**Calculated degree of spin polarisation near the Fermi level, formation energy and volume per atom for crystals of two elements**

Using the unnamed code at the PBEsol level, we calculated the degree of spin polarisation near the Fermi level, formation energy and volume per atom of 6 crystals of two elements. The values are listed below. The mean atomic mass is determined by the formula and does not depend on the calculations.

\begin{tabular}{lrrrrr}
\hline
crystal & structure & degree of spin polarisation (\%) & mean atomic mass (u) & formation energy (eV/atom) & volume per atom (Å³) \\
\hline
Co6Cu & R-3m & 67 & 59.59 & 0.05 & 10.534 \\
Fe4N & P-43m & 60 & 47.48 & 0.20 & 10.452 \\
Fe2Ni5 & R-3m & 55 & 57.88 & 0.02 & 10.601 \\
FeNi & C2 & 55 & 57.27 & -0.01 & 10.822 \\
TiCo3 & Cu3Au type & 37 & 56.17 & -0.29 & 11.146 \\
Co3Se4 & C2/m & 10 & 70.38 & -0.33 & 15.292 \\
\hline
\end{tabular}

Crystals with a larger volume per atom tend to have a lower degree of spin polarisation near the Fermi level, although the trend is not perfect. Compare Co6Cu with Fe4N: Co6Cu has the larger volume per atom (10.534 Å³ against 10.452 Å³) but the higher degree of spin polarisation near the Fermi level (67 % against 60 %). The highest degree of spin polarisation near the Fermi level here is that of Co6Cu, 67 %, and the lowest is found for Co3Se4, 10 %. For the 3 crystals that contain iron, the mean degree of spin polarisation near the Fermi level comes to 57 %. For all other crystals it is 38 %.